### Crystals of space group P3m1: densities of states near the Fermi level

We ran PBE calculations in FLEUR for 14 crystals of space group P3m1. The table shows the resulting densities of states near the Fermi level. Before the calculations, the structures were relaxed with PBEsol. Unlike the other columns, the mean atomic mass follows directly from the formula.

```
crystal      mean atomic mass (u)  DOS within 0.2 eV of the Fermi level (states/eV per atom)
ZrTiVN3                     38.68                                                       0.50
Al6CoNiRu                   42.29                                                       0.51
Al2GaNi2                    48.21                                                       0.27
Zr2NbCN2                    52.56                                                       0.31
MnFeNi                      56.49                                                       1.27
ZrVWC3                      60.34                                                       0.47
Al4Ni3Cu2Pt                 60.62                                                       0.52
ZnGeAsP                     60.98                                                       0.10
ZrNbWC3                     67.33                                                       0.36
GaBSb2                      81.01                                                       0.10
ZrTaWC3                     82.01                                                       0.34
NiRh2Ru                     91.40                                                       1.44
InAuPdSn                   134.23                                                       0.49
AuBiSe2                    140.97                                                       0.26
```

In this set, the density of states near the Fermi level does not follow the mean atomic mass in any clear way. For the 5 crystals that contain nickel, the density of states near the Fermi level averages 0.80 states/eV per atom. The remaining crystals average 0.33 states/eV per atom. The density of states near the Fermi level goes down with each step down the group. The values are ZrVWC3 0.47 states/eV per atom, ZrNbWC3 0.36 states/eV per atom, ZrTaWC3 0.34 states/eV per atom.